Each of the 8 films with (0001) faces in the table was calculated with PBE using VASP, and the columns give their band gap and ionisation energy. The crystal structures used here had been relaxed beforehand with PBEsol.

| crystal | crystal structure | film | band gap (eV) | ionisation energy (eV) |
|---|---|---|---|---|
| Sn3N4(0001) | P6_3/m | 6.9 Å | 0.2 | 5.193 |
| CdSnO3(0001) | R-3 | 10.0 Å | 1.7 | 6.396 |
| SiO2(0001) | P3_121 | 5.5 Å | 3.5 | 8.249 |
| In2O3(0001) | R-3c | 19.3 Å | 1.2 | 6.341 |
| Rh2O3(0001) | R-3c | 9.2 Å | 0.5 | 4.976 |
| Sc2O3(0001) | P-3m1 | 11.1 Å | 3.9 | 6.958 |
| Sn(0001) | P6_3/mmc | 7.6 Å, H-capped | 0.2 | 4.587 |
| SnO2(0001) | P3_221 | 8.3 Å | 1.8 | 7.359 |

Among the entries, 4 crystals contain tin. Their band gap averages 1.0 eV, while the others average 2.3 eV. On the whole, the ionisation energy is higher where the band gap is larger. The trend does not hold for Rh2O3(0001) and Sn3N4(0001). With 0.5 eV, Rh2O3(0001) has the larger band gap (against 0.2 eV for Sn3N4(0001)), but its ionisation energy is lower: 4.976 eV against 5.193 eV.